The table below lists shear modulus, volume per atom and static permittivity for 11 crystals that contain oxygen, calculated with PBEsol in VASP.

| crystal | shear modulus (GPa) | volume per atom (Å³) | static relative permittivity |
|---|---|---|---|
| Ba2BiSbCl2O4 (Amm2) | 22 | 20.815 | 12.5 |
| CsCdAs3O6 (R3) | 12 | 19.892 | 8.7 |
| SrBi2O6 (P-31m) | 36 | 16.018 | 11.6 |
| CsLuC2O6 (C2/c) | 23 | 15.076 | 8.1 |
| NaTa3O8 (Pmmn) | 26 | 14.282 | 12.8 |
| SrZrO3 (Pnma) | 87 | 13.714 | 36.2 |
| Al2O3 (Cmc2_1) | 43 | 13.283 | 5.5 |
| TeO3 (R-3c) | 100 | 11.687 | 14.2 |
| HfGeO4 (I4_1/amd) | 92 | 11.496 | 13.8 |
| HfSiO4 (Cmmm) | 138 | 10.100 | 21.8 |
| Li7VO6 (R3) | 52 | 8.532 | 25.7 |

Ba2BiSbCl2O4 has the largest volume per atom here, at 20.815 Å³, and Li7VO6 the smallest, at 8.532 Å³. On the whole, the shear modulus falls as the volume per atom rises: where the volume per atom is larger, the shear modulus is mostly lower. For TeO3 and Li7VO6 the order is different: TeO3 has the larger volume per atom (11.687 Å³ versus 8.532 Å³), while its shear modulus (100 GPa) is higher than that of Li7VO6 (52 GPa).